**Calculated minimum direct gaps of crystals of space group P4/mmm**

For 10 crystals of space group P4/mmm, the table gives the minimum direct gaps as calculated with WC in FLEUR MaX-R8.1. The structures had been relaxed with PBE before these calculations. Mean atomic masses are obtained from the formulas alone and are not results of the calculations.

| crystal | minimum direct gap (eV) | mean atomic mass (u) |
|---|---|---|
| RbKH2 | 2.7 | 31.6 |
| SrCaF4 | 6.8 | 33.9 |
| Na5ICl4 | 2.8 | 38.4 |
| CaTi2PbO6 | 2.0 | 43.9 |
| K5ICl4 | 3.8 | 46.4 |
| TiPbSO2 | 0.3 | 63.8 |
| ZrTiPb2O6 | 1.7 | 64.9 |
| Rb5ICl4 | 3.9 | 69.6 |
| BaSn3Pb2O9 | 1.3 | 70.1 |
| Cs5ICl4 | 4.1 | 93.3 |

Of all entries, SrCaF4 has the largest minimum direct gap and TiPbSO2 the smallest minimum direct gap, with 6.8 eV and 0.3 eV. The minimum direct gap and the mean atomic mass show no clear relation in this table. Going down the group in Na5ICl4 2.8 eV, K5ICl4 3.8 eV, Rb5ICl4 3.9 eV, Cs5ICl4 4.1 eV, with only one element replaced, the minimum direct gap increases throughout.